This table holds volume per atom, maximum zone-centre phonon frequency without LO shift and density for 9 crystals with the rock-salt structure. The values come from PBE+SOC calculations run in SIESTA 5.4.2.

| crystal | volume per atom (Å³) | max. phonon at Γ, no LO shift (cm⁻¹) | density (g/cm³) |
|---|---|---|---|
| NaF | 13.104 | 235.9 | 2.66 |
| LiCl | 17.331 | 215.8 | 2.03 |
| SrO | 17.612 | 207.9 | 4.88 |
| KF | 19.796 | 180.0 | 2.44 |
| NaCl | 23.262 | 174.8 | 2.09 |
| RbF | 23.409 | 142.4 | 3.71 |
| NaBr | 27.430 | 138.5 | 3.11 |
| CsF | 27.799 | 118.7 | 4.54 |
| CsCl | 44.011 | 91.6 | 3.18 |

Ranking the crystals by volume per atom gives the ranking by maximum zone-centre phonon frequency without LO shift turned upside down, with no crystal out of place. CsCl tops the table in volume per atom with 44.011 Å³, while NaF comes last with 13.104 Å³. Replacing one element by its heavier group neighbours, as in NaF 13.104 Å³, NaCl 23.262 Å³, NaBr 27.430 Å³, increases the volume per atom each time.